## Comparing Fermi velocities across crystals that contain bismuth

We calculated Fermi velocities for 9 crystals that contain bismuth. The method was LDA and the program was GPAW 26.7.0. The results are collected in the table below. The crystal structures were relaxed beforehand with PBEsol, a different method from the one used for these values. Unlike the other columns, the mean atomic mass was not computed. It is simply read off from the formula.

```
crystal     structure  mean atomic mass (u)  mean Fermi velocity (×10⁵ m/s)
HfCoBi   half-Heusler                148.80                             1.4
MgZrBi2          R-3m                133.37                             4.8
GaTlBi2         P-4m2                173.02                             6.3
GaInBi2         P-4m2                150.63                             6.3
InBi           P4/nmm                161.90                             6.5
PdBi        NiAs type                157.70                             8.5
InBi        CsCl type                161.90                            11.1
InBi             Immm                161.90                            11.4
PbBi        rock salt                208.09                            13.0
```

Compare the columns for Fermi velocity and mean atomic mass. Where the Fermi velocity is higher, the mean atomic mass is mostly higher too. Not every pair fits. Compare PdBi (Fermi velocity 8.5 ×10⁵ m/s, mean atomic mass 157.70 u) with GaTlBi2 (Fermi velocity 6.3 ×10⁵ m/s, mean atomic mass 173.02 u). The Fermi velocity is higher for PdBi, and yet the mean atomic mass is lower. PbBi has the highest Fermi velocity in the table, 13.0 ×10⁵ m/s. At the other end, HfCoBi has the lowest Fermi velocity, 1.4 ×10⁵ m/s.